Listed below are 8 crystals of two elements. For each, the maximum zone-centre phonon frequency without LO shift and formation energy were calculated with PET-OMat-S, using UPET.

| crystal | max. phonon at Γ, no LO shift (cm⁻¹) | formation energy (eV/atom) |
|---|---|---|
| GdN (zinc blende) | 406 | −1.467 |
| Al6Se7 (P2_1/m) | 414 | −0.625 |
| Al2Pt (CdI2 type) | 386 | −0.557 |
| TiAl3 (I4/mmm) | 340 | −0.395 |
| CaSi2 (CdI2 type) | 433 | −0.364 |
| Mg4Pd (Ccce) | 257 | −0.190 |
| MgZr (R-3m) | 246 | 0.068 |
| Ta5Ag3 (C2/m) | 188 | 0.387 |

A higher formation energy tends to go with a lower maximum zone-centre phonon frequency without LO shift. The rule does not hold for every pair. CaSi2 and GdN go against this tendency. CaSi2 has the higher formation energy of the two (−0.364 eV/atom against −1.467 eV/atom). Yet its maximum zone-centre phonon frequency without LO shift is higher (433 cm⁻¹ against 406 cm⁻¹). Among these crystals, the formation energy is highest for Ta5Ag3 (0.387 eV/atom). It is lowest for GdN (−1.467 eV/atom).